## Films with (110) faces that contain fluorine: mean nearest-neighbour distance, electron affinity, surface energy and minimum direct gap

The table below covers 8 films with (110) faces that contain fluorine. The mean nearest-neighbour distance, electron affinity, surface energy and minimum direct gap in it were calculated with PBE, using VASP 6.6.1.

```
crystal         crystal structure    film  mean nearest-neighbour distance (Å)  electron affinity (eV)  surface energy (J/m²)  minimum direct gap (eV)
Na2BrF(110)                P4/mmm   5.6 Å                                 2.49                    2.18                   0.00                    4.687
LiAgF2(110)                Pmn2_1   8.5 Å                                 1.93                    4.71                   0.19                    1.808
BaSrCl2F2(110)               Imma   4.3 Å                                 2.62                    1.96                   0.23                    5.574
RbNaTiF6(110)               F-43m  12.0 Å                                 2.05                    4.08                   0.26                    4.249
Cs2GaAgF6(110)              Fm-3m   9.5 Å                                 2.21                    3.76                   0.28                    2.619
LaOF(110)            half-Heusler   4.1 Å                                 2.29                    1.33                   0.54                    4.166
LiF(110)                rock salt  12.9 Å                                 1.97                    1.09                   0.75                    6.105
LaTaN2F2(110)              Cmc2_1   7.5 Å                                 2.01                    2.24                   0.79                    2.721
```

If you sort by minimum direct gap, the electron affinity mostly goes down, so a larger minimum direct gap tends to come with a smaller electron affinity. Against the trend, Na2BrF(110) has a larger minimum direct gap than LaOF(110), 4.687 eV against 4.166 eV, and an electron affinity that is larger, 2.18 eV against 1.33 eV. Compare RbNaTiF6(110) and LaOF(110). Their minimum direct gap is nearly the same, 4.249 eV and 4.166 eV, but their electron affinity differs clearly, 4.08 eV against 1.33 eV.